### Work function and density of states near the Fermi level of films that contain boron

This covers 10 films that contain boron. For each one the table gives work function and density of states near the Fermi level, calculated with PBE in SIESTA 5.4.2. All crystal structures come from an earlier relaxation with PBEsol.

| crystal | crystal structure | film | work function (eV) | DOS within 0.2 eV of the Fermi level (states/eV per atom) |
|---|---|---|---|---|
| ReB2(10-10) | P6_3/mmc | 10.0 Å | 4.63 | 0.27 |
| CoB4(010) | Pnnm | 5.3 Å | 5.57 | 0.32 |
| LaNiBP(100) | P4/nmm | 12.1 Å | 3.06 | 0.38 |
| YNi2B2C(100) | I4/mmm | 7.0 Å | 3.80 | 0.49 |
| Ta2BP(11-20) | R-3m | 6.7 Å | 4.24 | 0.50 |
| Mn2Fe3Ni5B10(010) | – | 7 Å, Mn at the surface | 4.34 | 0.54 |
| Ni2B(101) | I4/mcm | 6.4 Å | 4.67 | 0.66 |
| Nb3B2(100) | P4/mbm | 6.2 Å | 3.45 | 0.83 |
| FeCoB(110) | Fmmm | 5.3 Å | 4.18 | 0.84 |
| Co2B(101) | I4/mcm | 6.4 Å | 4.42 | 1.21 |

Sorting by work function doesn't put the densities of states near the Fermi level in any clear order.